This file holds elastic constant C33, elastic constant C44 and shear modulus for 7 crystals that contain silver. The values come from PET-OMat-S calculations run in UPET.

```
crystal              C33 (GPa)  C44 (GPa)  shear modulus (GPa)
Al2AgSn2Sb (P-6m2)        48.2         13                  6.7
LiAgSnSb2 (P-4m2)         39.8         17                 12.8
TaAgN2 (R-3m)            376.2         11                 50.7
Al4Co2AgRu (I4/mmm)      202.7        104                 80.7
AlAgTe2 (I-42d)           52.9         22                 16.2
Ag5Bi (R32)              106.2         22                 17.5
MgAg2SiTe4 (I-4)          50.5         20                 14.5
```

In most cases, the shear modulus is higher where the elastic constant C33 is higher. This is a tendency, not a rule. Al2AgSn2Sb is an exception. Its elastic constant C33 is higher than that of LiAgSnSb2 (48.2 GPa against 39.8 GPa). Yet its shear modulus is lower: 6.7 GPa against 12.8 GPa. Al4Co2AgRu has the highest shear modulus in the table, 80.7 GPa. Al2AgSn2Sb has the lowest shear modulus, 6.7 GPa.